Consider the following 8 crystals that contain titanium. Their volumes per atom were calculated using MACE at the MACE-MPA-0 level, and the results are given in the table. Unlike the other columns, the mean atomic mass needs no calculation beyond the formula itself.

```
crystal               mean atomic mass (u)  volume per atom (Å³)
CsTiBr3 (P6_3/mmc)                      84                  34.3
HfTiSiGe (Pm)                           82                  16.6
TiAl4W (F222)                           57                  15.6
ZrTi5 (P-6m2)                           55                  18.3
ZrHfTi2N4 (Cmme)                        53                  10.9
Ti2PN (P4/mmm)                          35                  12.4
Ti3VO8 (P-4m2)                          27                  11.7
Li4ZrTiSi2O10 (P4mm)                    21                  10.9
```

The volume per atom and the mean atomic mass broadly rise together: the crystals with a larger volume per atom are, for the most part, those with a higher mean atomic mass. Compare Ti3VO8 with ZrHfTi2N4. The volume per atom of Ti3VO8 is larger (11.7 Å³ against 10.9 Å³), while its mean atomic mass is lower (27 u against 53 u).